The table lists the Fermi velocity and density of states near the Fermi level of 7 crystals that contain hafnium, calculated with PW91 in Elk. The structures were relaxed beforehand with PBEsol. No calculation enters the mean atomic mass, which follows from the formula.

```
crystal           mean Fermi velocity (×10⁵ m/s)  mean atomic mass (u)  DOS within 0.2 eV of the Fermi level (states/eV per atom)
HfMoC2 (P4/mmm)                            6.631                  74.6                                                        0.4
HfTaC2 (P4/mmm)                            7.907                  95.9                                                        0.3
HfN (rock salt)                           11.040                  96.2                                                        0.3
HfWC2 (P4/mmm)                             7.713                  96.6                                                        0.4
HfCo (CsCl type)                           3.775                 118.7                                                        1.1
HfRu (CsCl type)                           7.239                 139.8                                                        0.2
HfPt (CsCl type)                           6.198                 186.8                                                        0.8
```

Where the Fermi velocity is higher, the density of states near the Fermi level is mostly lower. HfTaC2 runs against this: its Fermi velocity is higher than that of HfRu (7.907 ×10⁵ m/s against 7.239 ×10⁵ m/s), but its density of states near the Fermi level is higher (0.3 states/eV per atom against 0.2 states/eV per atom). The density of states near the Fermi level ranges from 0.2 states/eV per atom for HfRu to 1.1 states/eV per atom for HfCo.